Using SIESTA 5.4.2, we computed the electron affinity, minimum direct gap and ionisation energy of 11 films with (11-20) faces at the LDA level. The results are listed in the table. Prior to these calculations, the crystal structures were relaxed with PBE.

```
crystal	crystal structure	film	electron affinity (eV)	minimum direct gap (eV)	ionisation energy (eV)
GaIn2SbAs2(11-20)	P3m1	6.6 Å	4.56	0.63	5.040
In5AsP4(11-20)	R3m	6.4 Å	4.67	0.83	5.309
Al3SbAs2(11-20)	P3m1	8.3 Å	4.23	1.18	5.161
Zn2Hg3Te3Se2(11-20)	R3m	6.7 Å	4.17	1.23	5.405
Al2InN3(11-20)	P3m1	6.5 Å	4.31	1.26	5.571
Sc3AlN4(11-20)	R-3m	6.3 Å	2.73	1.42	3.776
MgGaInO4(11-20)	R3m	6.8 Å	4.73	1.60	6.306
AlGa2In2As5(11-20)	R3m	4.2 Å	3.81	1.78	5.456
MgO(11-20)	P6_3/mmc	3.5 Å	2.49	3.24	5.724
ScAlO3(11-20)	R3c	10.2 Å	3.20	3.77	6.968
CaCN2(11-20)	R-3m	3.7 Å	1.74	3.80	5.539
```

Among the crystals considered, CaCN2(11-20) has the largest minimum direct gap (3.80 eV), whereas GaIn2SbAs2(11-20) has the smallest minimum direct gap (0.63 eV). A larger minimum direct gap is, for most of the crystals, accompanied by a smaller electron affinity. This trend is not without exceptions. MgGaInO4(11-20) has a larger minimum direct gap than Al3SbAs2(11-20) (1.60 eV against 1.18 eV), yet its electron affinity is larger (4.73 eV against 4.23 eV). A similar inversion also appears for AlGa2In2As5(11-20) relative to Sc3AlN4(11-20): its minimum direct gap is larger (1.78 eV against 1.42 eV), while its electron affinity of 3.81 eV is larger than the value of 2.73 eV obtained for Sc3AlN4(11-20). The mean minimum direct gap is 2.87 eV among the 3 crystals that contain oxygen and 1.52 eV among the remaining ones.